## Table of effective electron mass and minimum direct gap for crystals that contain nitrogen

This table contains 7 crystals that contain nitrogen with their effective electron mass and minimum direct gap, calculated with PBE+D3(BJ) in CP2K. All structures had been relaxed beforehand using PBEsol.

```
crystal     structure  electron mass (mₑ)  minimum direct gap (eV)
Ba2ZnN2        I4/mmm                 0.9                    0.450
Li2Mg2PN          R3m                 0.2                    0.501
Sn3N4            P31c                 0.1                    0.523
Al3GaIn2N6         Cm                 0.2                    1.632
Al2Ga3InN6         Cm                 0.2                    1.780
AlB2N3          I-4m2                 0.4                    3.589
AlN          wurtzite                 0.3                    4.194
```

The largest effective electron mass in the table is that of Ba2ZnN2 (0.9 mₑ), the smallest that of Sn3N4 (0.1 mₑ). Minimum direct gap and effective electron mass show no clear relation in this table.